For 7 crystals that contain aluminium, I give the bulk modulus, shear modulus and net spin moment per atom below. These are calculated values, obtained with HSE06 as implemented in the unnamed code.

| crystal | structure | bulk modulus (GPa) | shear modulus (GPa) | net moment per atom (μB) |
|---|---|---|---|---|
| TiAl10W | P312 | 116.0 | 76.0 | 0.11 |
| TiAlAg2 | P4/mmm | 104.6 | 42.3 | 0.33 |
| Ca2AlRuO6 | Fm-3m | 194.8 | 111.7 | 0.30 |
| TiAlCu2 | P4/mmm | 125.2 | 78.3 | 0.26 |
| Ba2AlRuO6 | Fm-3m | 176.7 | 102.3 | 0.30 |
| BaCaAlRuO6 | F-43m | 185.3 | 109.5 | 0.30 |
| Al2CoNi | Heusler | 151.6 | 101.3 | 0.36 |

Al2CoNi has the largest net spin moment per atom here (0.36 μB), while TiAl10W has the smallest (0.11 μB). The net spin moment per atom does not follow the shear modulus in any clear way here. The crystals that contain titanium, 3 in number, average 0.23 μB in net spin moment per atom, while the rest average 0.32 μB.